This table gives calculated values of the ionisation energy, minimum direct gap and electron affinity for 10 films that contain oxygen. The calculations used rev-vdW-DF2 as implemented in VASP. The calculations start from structures that had already been relaxed with r2SCAN.

| crystal | crystal structure | film | ionisation energy (eV) | minimum direct gap (eV) | electron affinity (eV) |
|---|---|---|---|---|---|
| Sc2O3(100) | C2/m | 22.5 Å | 6.77 | 3.8 | 3.006 |
| ZrHfO4(010) | Pc | 10.5 Å | 7.35 | 4.0 | 3.397 |
| CaMoO4(001) | I4_1/a | 5.7 Å | 7.53 | 3.6 | 3.910 |
| Ga2O3(0001) | R-3c | 4.5 Å | 6.30 | 2.3 | 4.086 |
| Zn3SO2(110) | Cmc2_1 | 5.1 Å | 6.43 | 2.0 | 4.485 |
| Ta2O5(010) | Pmmn | 19.5 Å | 5.80 | 2.0 | 4.748 |
| CdGeO3(11-20) | R-3c | 5.3 Å | 6.41 | 1.2 | 5.205 |
| ZnCdO2(11-20) | P3m1 | 10.1 Å | 5.89 | 0.6 | 5.257 |
| SnSiO4(010) | Cmmm | 12.9 Å | 7.48 | 1.7 | 5.866 |
| GeSnO4(010) | Cmmm | 6.6 Å | 7.88 | 1.4 | 6.489 |

On the whole, the crystals whose electron affinity is larger are those whose minimum direct gap is smaller. One counterexample is SnSiO4(010), whose electron affinity of 5.866 eV is larger than that of CdGeO3(11-20) (5.205 eV), although its minimum direct gap, 1.7 eV, is larger than the 1.2 eV of CdGeO3(11-20). The same holds for GeSnO4(010) and ZnCdO2(11-20): although GeSnO4(010) has a larger electron affinity, 6.489 eV compared with 5.257 eV, its minimum direct gap (1.4 eV) is larger than that of ZnCdO2(11-20) (0.6 eV). The minimum direct gap ranges from 0.6 eV for ZnCdO2(11-20) to 4.0 eV for ZrHfO4(010).